For 14 silicon-doped crystals that contain antimony I computed the distance to the site's neighbours and change in volume per atom using LDA as implemented in CP2K. The values are collected below.

| crystal | crystal structure | defect | mean distance to neighbours (Å) | change in volume (%) |
|---|---|---|---|---|
| BiSb5Te6Se3 | Cm | Si-doped, cell of 30 atoms | 2.76 | −1.6 |
| GeSb2Te2S2 | R3m | Si-doped, cell of 28 atoms | 2.65 | −1.6 |
| Ge2BiSbTe5 | Cm | Si-doped, cell of 36 atoms | 2.88 | −1.5 |
| Ga2InBi2Sb | P3m1 | Si-doped, cell of 24 atoms | 2.72 | 0.6 |
| Al4Sb2AsP | R3m | Si-doped, cell of 32 atoms | 2.42 | 0.4 |
| Ge2SbAsTe5 | P3m1 | Si-doped, cell of 36 atoms | 2.88 | −0.4 |
| GeSb2Te4 | R3m | Si-doped, cell of 28 atoms | 2.93 | −2.0 |
| AlGa4Sb5 | Cm | Si-doped, cell of 30 atoms | 2.41 | −1.9 |
| In3SbAsP | Pm | Si-doped, cell of 24 atoms | 2.53 | −0.6 |
| AlIn2SbP2 | Imm2 | Si-doped, cell of 30 atoms | 2.48 | −1.8 |
| Al2SbAs | R3m | Si-doped, +1.5% biaxial strain in the (0001) plane, cell of 28 atoms | 2.52 | −0.8 |
| Ga6SbAs5 | P3m1 | Si-doped, cell of 36 atoms | 2.42 | 0.2 |
| SbTe2 | CdI2 type | Si-doped, cell of 27 atoms | 2.83 | −1.9 |
| AlBSb2 | R3m | Si-doped, cell of 28 atoms | 2.66 | 3.1 |

There is no clear tendency linking the distance to the site's neighbours to the change in volume per atom among these crystals. For the 6 entries that contain tellurium, the mean distance to the site's neighbours comes to 2.82 Å, compared with 2.52 Å for all others. Of all entries, Si-doped GeSb2Te4 comes out with the largest distance to the site's neighbours (2.93 Å), while Si-doped AlGa4Sb5 has the smallest (2.41 Å).